# Transverse speed of sound and elastic constant C12 of crystals of space group P-4m2 that contain carbon

The values in the following table are the transverse speed of sound and elastic constant C12 of 10 crystals of space group P-4m2 that contain carbon. I obtained them from PET-OMat-S calculations carried out in UPET 0.3.1. Of the quantities listed, only the mean atomic mass is not a calculated value, because it is given by the formula.

| crystal | mean atomic mass (u) | transverse speed of sound (km/s) | C12 (GPa) |
|---|---|---|---|
| SiC3 | 16.0 | 8.6 | 17.1 |
| GeC3 | 27.2 | 6.3 | 38.4 |
| Si3C | 24.1 | 5.3 | 58.8 |
| Si14GeC | 29.9 | 4.9 | 30.9 |
| Si4GeC3 | 27.6 | 4.7 | 61.1 |
| SnC3 | 38.7 | 4.0 | 104.2 |
| TiSiC2 | 25.0 | 3.8 | 50.2 |
| TaSiC2 | 58.3 | 2.7 | 83.5 |
| Y3V3Tl2C2 | 85.2 | 2.7 | 34.6 |
| GePb2C | 124.8 | 1.5 | 46.7 |

I find the highest transverse speed of sound for SiC3 and the lowest for GePb2C, at 8.6 km/s and 1.5 km/s respectively. Where one crystal has a higher mean atomic mass than another, its transverse speed of sound is usually lower. Compare Si14GeC and TiSiC2. Although the mean atomic mass of Si14GeC (29.9 u) is higher than that of TiSiC2 (25.0 u), the transverse speed of sound of Si14GeC (4.9 km/s) is higher than that of TiSiC2 (3.8 km/s). In the series SiC3 8.6 km/s, GeC3 6.3 km/s, SnC3 4.0 km/s a single element is replaced by the next one down its group each time, and each replacement lowers the transverse speed of sound.